VASP was used to calculate the Poisson's ratio and density of 18 crystals of space group Pm-3m with PBE, and the results were entered in the table.

<table>
<tr><th>crystal</th><th>Poisson's ratio</th><th>density (g/cm³)</th></tr>
<tr><td>ZrRu3C</td><td>0.25</td><td>9.86</td></tr>
<tr><td>Sn</td><td>0.37</td><td>6.69</td></tr>
<tr><td>Ga3AlN4</td><td>0.22</td><td>6.43</td></tr>
<tr><td>CeZr3O8</td><td>0.31</td><td>6.38</td></tr>
<tr><td>Sn4As3P</td><td>0.28</td><td>6.35</td></tr>
<tr><td>ScGa3N4</td><td>0.23</td><td>6.22</td></tr>
<tr><td>Ge3PbSe4</td><td>0.23</td><td>6.21</td></tr>
<tr><td>Sc3PbC</td><td>0.19</td><td>6.19</td></tr>
<tr><td>As</td><td>0.29</td><td>6.05</td></tr>
<tr><td>La3InB</td><td>0.28</td><td>5.93</td></tr>
<tr><td>Sc3SnB</td><td>0.18</td><td>4.35</td></tr>
<tr><td>BaSr3F8</td><td>0.30</td><td>4.33</td></tr>
<tr><td>Mg3ZnO4</td><td>0.23</td><td>4.31</td></tr>
<tr><td>Sr4Se3S</td><td>0.23</td><td>4.22</td></tr>
<tr><td>Sc4C3N</td><td>0.27</td><td>3.81</td></tr>
<tr><td>SrB6</td><td>0.20</td><td>3.42</td></tr>
<tr><td>Rb8Se3S</td><td>0.29</td><td>3.03</td></tr>
<tr><td>K8SeO3</td><td>0.37</td><td>2.28</td></tr>
</table>

In these data, the density did not follow the Poisson's ratio in any recognisable way. Divided into the 4 crystals that contain scandium and the remaining ones, the table gave mean values of Poisson's ratio of 0.22 and 0.28.